# Ionisation energy, electron affinity and band gap for films with (110) faces

The ionisation energy, electron affinity and band gap of 11 films with (110) faces were calculated with PBEsol in Quantum ESPRESSO and are listed below.

\begin{tabular}{lrrrrr}
\hline
crystal & crystal structure & film & ionisation energy (eV) & electron affinity (eV) & band gap (eV) \\
\hline
SiO2(110) & I-42d & 10.6 Å & 8.168 & 4.409 & 3.759 \\
ScAsO4(110) & I4\_1/amd & 9.5 Å & 7.876 & 4.627 & 3.249 \\
Si2N2O(110) & Cmc2\_1 & 14.1 Å & 6.765 & 3.020 & 3.745 \\
NaBr(110) & rock salt & 6.3 Å & 5.771 & 2.311 & 3.459 \\
GeSn(110) & zinc blende & 6.5 Å, H-capped & 4.588 & 3.682 & 0.906 \\
Ge(110) & diamond & 6.0 Å, H-capped & 4.568 & 3.461 & 1.106 \\
NaSi2N3(110) & Cmc2\_1 & 9.5 Å & 4.515 & 1.402 & 3.113 \\
YInP2(110) & – & 8 Å, Y at the surface & 4.458 & 3.944 & 0.514 \\
SiGe(110) & zinc blende & 11.7 Å, H-capped & 4.437 & 3.556 & 0.881 \\
BaS(110) & rock salt & 15.7 Å & 3.834 & 2.231 & 1.604 \\
TiC(110) & zinc blende & 10.0 Å & 3.644 & 3.396 & 0.248 \\
\hline
\end{tabular}

- Range of the band gap: from 0.248 eV for TiC(110) to 3.759 eV for SiO2(110).
- The band gap tends to be larger where the ionisation energy is higher.
- This does not hold for GeSn(110) and NaSi2N3(110). The ionisation energy of GeSn(110), 4.588 eV, exceeds the 4.515 eV of NaSi2N3(110), but the band gap of GeSn(110) is smaller: 0.906 eV against 3.113 eV.
- Another exception follows from the values. Ionisation energy: YInP2(110) 4.458 eV, BaS(110) 3.834 eV. Band gap: YInP2(110) 0.514 eV, BaS(110) 1.604 eV. Thus YInP2(110) has the higher ionisation energy of the two, while its band gap is smaller.